Crystals that contain indium and their calculated formation energy, estimated Vickers hardness, transverse speed of sound and mean nearest-neighbour distance

For 11 crystals that contain indium, the formation energy, estimated Vickers hardness, transverse speed of sound and mean nearest-neighbour distance listed here were obtained from calculations with MACE-MPA-0+D3(BJ), carried out in MACE 0.3.16.

| crystal | structure | formation energy (eV/atom) | estimated Vickers hardness (GPa) | transverse speed of sound (km/s) | mean nearest-neighbour distance (Å) |
|---|---|---|---|---|---|
| InN | wurtzite | -0.049 | 7.8 | 2.75 | 2.172 |
| Al3Ga2InAs4P2 | P1 | -0.378 | 5.6 | 2.95 | 2.408 |
| AlIn2AsP2 | P3m1 | -0.253 | 4.5 | 2.59 | 2.495 |
| In3AsP2 | P6_3mc | -0.178 | 3.8 | 2.25 | 2.574 |
| GaInAs2 | P3m1 | -0.221 | 3.7 | 2.15 | 2.511 |
| Ga2InSb2As | Cm | -0.114 | 3.4 | 2.01 | 2.572 |
| AlGaInSb3 | P3m1 | -0.066 | 3.3 | 2.05 | 2.678 |
| Al3In3Sb5As | Pmm2 | -0.087 | 3.2 | 2.05 | 2.661 |
| Ga2In2Sb3As | Pmm2 | -0.096 | 3.1 | 1.93 | 2.626 |
| In2SbP | P-4m2 | -0.075 | 2.8 | 1.87 | 2.648 |
| InSb | wurtzite | -0.044 | 2.7 | 1.77 | 2.822 |

At the upper end of the range in estimated Vickers hardness stands InN, with 7.8 GPa. At the lower end stands InSb, with 2.7 GPa. A tendency is apparent: the estimated Vickers hardness is mostly higher in those crystals where the transverse speed of sound is higher. Compare Al3In3Sb5As and Ga2InSb2As: the transverse speed of sound is higher for Al3In3Sb5As (2.05 km/s against 2.01 km/s), whereas the estimated Vickers hardness of Al3In3Sb5As is lower (3.2 GPa against 3.4 GPa). This does not follow the tendency. Of the crystals listed, 6 contain antimony. Their mean estimated Vickers hardness is 3.1 GPa, compared with 5.1 GPa for the others.